**Calculated density of states near the Fermi level and net spin moment per atom for films with (010) faces**

We ran PBE calculations in VASP for 9 films with (010) faces, and the table shows the resulting density of states near the Fermi level and net spin moment per atom.

```
crystal         crystal structure                    film  DOS within 0.2 eV of the Fermi level (states/eV per atom)  net moment per atom (μB)
Al6CoIr5(010)                Cmmm                  12.7 Å                                                       0.33                      0.02
TiCrO4(010)                  Cmmm                  13.0 Å                                                       0.32                      0.33
Zn2CrTe3(010)                Imm2                  13.2 Å                                                       0.43                      0.67
MnReW2(010)                     –  9 Å, Mn at the surface                                                       0.97                      0.69
Fe2NiPt(010)                 C2/m                   6.7 Å                                                       1.02                      1.75
Fe3CoNiPt(010)               Amm2                   5.6 Å                                                       1.12                      1.94
FeCo(010)                    Amm2                   6.0 Å                                                       0.93                      2.25
Fe4Ni(010)                   Fmmm                   6.0 Å                                                       0.98                      2.29
Fe5Ni(010)                   Cmmm                  18.1 Å                                                       1.01                      2.29
```

Crystals with a larger net spin moment per atom tend to have a higher density of states near the Fermi level as well, though not in every case. An example that goes the other way: the net spin moment per atom of Fe4Ni(010) (2.29 μB) is larger than that of Fe3CoNiPt(010) (1.94 μB), and still Fe4Ni(010) has a lower density of states near the Fermi level, 0.98 states/eV per atom compared with 1.12 states/eV per atom. At the upper end of the density of states near the Fermi level range is Fe3CoNiPt(010), with 1.12 states/eV per atom. At the lower end is TiCrO4(010), with 0.32 states/eV per atom.